Crystals that contain zinc: shear modulus and transverse speed of sound

For 7 crystals that contain zinc, the table gives the shear modulus and transverse speed of sound as calculated with PBEsol+U in VASP.

\begin{tabular}{lrrr}
\hline
crystal & structure & shear modulus (GPa) & transverse speed of sound (km/s) \\
\hline
Sr2ZnTeO6 & Fm-3m & 75 & 3.45 \\
BaSrZnTeO6 & F-43m & 67 & 3.16 \\
Ba2ZnTeO6 & Fm-3m & 59 & 2.87 \\
ZnSiSbAs & I2\_12\_12\_1 & 36 & 2.68 \\
MgZnSi2Sb2As2 & C2 & 28 & 2.51 \\
Zn2TeSe & P3m1 & 26 & 2.12 \\
HgZnTe2 & P-4m2 & 18 & 1.61 \\
\hline
\end{tabular}

Sorted by transverse speed of sound, the crystals stand in exactly the same order as when sorted by shear modulus. The transverse speed of sound ranges from 1.61 km/s for HgZnTe2 to 3.45 km/s for Sr2ZnTeO6. Splitting the table, the 3 crystals that contain oxygen give a mean transverse speed of sound of 3.16 km/s and the remaining ones 2.23 km/s.

Not all of these crystals are necessarily possible to make, and some exist only on paper. Calculations like these cannot settle that question.